The table lists the density of states near the Fermi level and work function of 8 films with (10-10) faces, calculated with r2SCAN in VASP 6.6.1.

```json
[
  {"crystal": "NbN(10-10)", "crystal structure": "NiAs type", "film": "10.2 Å", "DOS within 0.2 eV of the Fermi level (states/eV per atom)": 0.4, "work function (eV)": 3.746},
  {"crystal": "YMgAg(10-10)", "crystal structure": "P-62m", "film": "19.6 Å", "DOS within 0.2 eV of the Fermi level (states/eV per atom)": 0.9, "work function (eV)": 3.214},
  {"crystal": "WB3(10-10)", "crystal structure": "R-3m", "film": "6.0 Å", "DOS within 0.2 eV of the Fermi level (states/eV per atom)": 0.3, "work function (eV)": 5.375},
  {"crystal": "Mg2Pb(10-10)", "crystal structure": "CdI2 type", "film": "14.7 Å", "DOS within 0.2 eV of the Fermi level (states/eV per atom)": 0.4, "work function (eV)": 3.699},
  {"crystal": "MgSc2N(10-10)", "crystal structure": "P6_3/mmc", "film": "11.1 Å", "DOS within 0.2 eV of the Fermi level (states/eV per atom)": 0.8, "work function (eV)": 3.116},
  {"crystal": "Zn2Ag(10-10)", "crystal structure": "P6_3/mmc", "film": "8.8 Å", "DOS within 0.2 eV of the Fermi level (states/eV per atom)": 0.4, "work function (eV)": 4.271},
  {"crystal": "Sr(10-10)", "crystal structure": "hcp", "film": "3.6 Å", "DOS within 0.2 eV of the Fermi level (states/eV per atom)": 1.5, "work function (eV)": 2.580},
  {"crystal": "Al5Mo(10-10)", "crystal structure": "P6_322", "film": "4.2 Å", "DOS within 0.2 eV of the Fermi level (states/eV per atom)": 0.6, "work function (eV)": 4.477}
]
```

As a rule, the work function is smaller for the crystals whose density of states near the Fermi level is higher. One exception is Al5Mo(10-10) against NbN(10-10): Al5Mo(10-10) has the higher density of states near the Fermi level (0.6 states/eV per atom against 0.4 states/eV per atom), yet its work function is larger (4.477 eV against 3.746 eV). Sr(10-10) has the highest density of states near the Fermi level in the table, 1.5 states/eV per atom, and WB3(10-10) the lowest, 0.3 states/eV per atom.